Computed values of band gaps for crystals of space group P3

Calculations with r2SCAN in VASP were carried out for 12 crystals of space group P3. The table gives the resulting band gaps. Structural relaxation was carried out separately, with PBE, before the present calculations. The mean atomic mass is not a product of the calculations. It is fixed by the chemical formula.

| crystal | band gap (eV) | mean atomic mass (u) |
|---|---|---|
| Si2GeCO8 | 4.645 | 22 |
| HfSiGe2O8 | 4.235 | 40 |
| HfSi2SnO8 | 3.936 | 40 |
| SiGe2SnO8 | 3.571 | 35 |
| Si2GeSnO8 | 3.371 | 31 |
| SiGe2PbO8 | 2.150 | 42 |
| Si3C | 0.532 | 24 |
| Si3Sn | 0.503 | 51 |
| Si9Sn2C | 0.237 | 42 |
| TaSi5SnC5 | 0.000 | 42 |
| Hf3W2MoN6 | 0.000 | 90 |
| Hf3WMo2N6 | 0.000 | 83 |

- In most cases, a crystal with a higher mean atomic mass has a smaller band gap.
- Comparing HfSiGe2O8 with Si3C gives a counterexample. The mean atomic mass is higher for HfSiGe2O8 (40 u against 24 u), while the band gap is larger (4.235 eV against 0.532 eV).
- For the 6 entries that contain oxygen, the band gap averages 3.651 eV. The remaining entries average 0.212 eV.